### Crystals that contain aluminium: shear modulus, elastic constant C11 and formation energy

This data set contains 12 crystals that contain aluminium. For each, SevenNet with SevenNet-l3i5+D3(BJ) provides the calculated shear modulus, elastic constant C11 and formation energy.

| crystal | shear modulus (GPa) | C11 (GPa) | formation energy (eV/atom) |
|---|---|---|---|
| ZnAlTlO4 (R3m) | 44.16 | 202.9 | -1.729 |
| ScAlO3 (R3c) | 98.88 | 372.3 | -3.327 |
| AlInO3 (R3c) | 97.26 | 363.1 | -2.327 |
| Zn3AlGaO6 (R3m) | 49.39 | 231.9 | -1.904 |
| AlAgS2 (I-42d) | 13.80 | 92.3 | -0.821 |
| ScAlCu2O4 (P-3m1) | 50.46 | 210.8 | -2.179 |
| ScAl2GaO6 (P-3m1) | 96.26 | 332.1 | -2.899 |
| Ca2TaAlO6 (P4/mmm) | 101.93 | 396.2 | -3.081 |
| AlGaCu2O4 (P-3m1) | 64.68 | 249.4 | -1.720 |
| Al4GaAsP4 (I-4) | 39.39 | 134.0 | -0.529 |
| Sr3TaAl3Si2O14 (P321) | 51.71 | 155.0 | -3.125 |
| Al2Ga6TeSe7 (P3m1) | 12.66 | 71.6 | -0.544 |

A higher shear modulus generally goes with a lower formation energy in this table. Compare AlInO3 with Sr3TaAl3Si2O14: AlInO3 has a higher shear modulus (97.26 GPa against 51.71 GPa), and still its formation energy is higher (-2.327 eV/atom against -3.125 eV/atom). A further exception involves AlGaCu2O4 and Zn3AlGaO6. AlGaCu2O4 has the higher shear modulus (64.68 GPa against 49.39 GPa), but its formation energy is higher (-1.720 eV/atom against -1.904 eV/atom). The formation energy ranges from -3.327 eV/atom for ScAlO3 to -0.529 eV/atom for Al4GaAsP4. Averaged over the 9 crystals that contain oxygen, the formation energy comes to -2.477 eV/atom. The other crystals give a mean of -0.631 eV/atom.